**Single layers: ionisation energy, electron affinity and minimum direct gap**

This table holds ionisation energy, electron affinity and minimum direct gap for 6 single layers. The values come from r2SCAN+D4 calculations run in VASP. Before these calculations, the structures were relaxed with PBEsol.

```
crystal    ionisation energy (eV)  electron affinity (eV)  minimum direct gap (eV)
AlHO2                         6.1                     1.0                    5.087
BePO3                         6.9                     3.1                    4.397
BePS3                         6.3                     3.8                    2.478
BiSbTeSe2                     5.7                     4.6                    1.317
SbAsTeSe2                     5.4                     4.7                    0.774
BePTe3                        5.0                     4.5                    0.552
```

There is a tendency for the minimum direct gap to be larger in crystals whose ionisation energy is higher. Compare BePO3 with AlHO2. With 6.9 eV, BePO3 has a higher ionisation energy than AlHO2 (6.1 eV), and still its minimum direct gap of 4.397 eV is smaller than that of AlHO2, which is 5.087 eV. No crystal here exceeds the ionisation energy of BePO3, which is 6.9 eV, and none falls below that of BePTe3, which is 5.0 eV.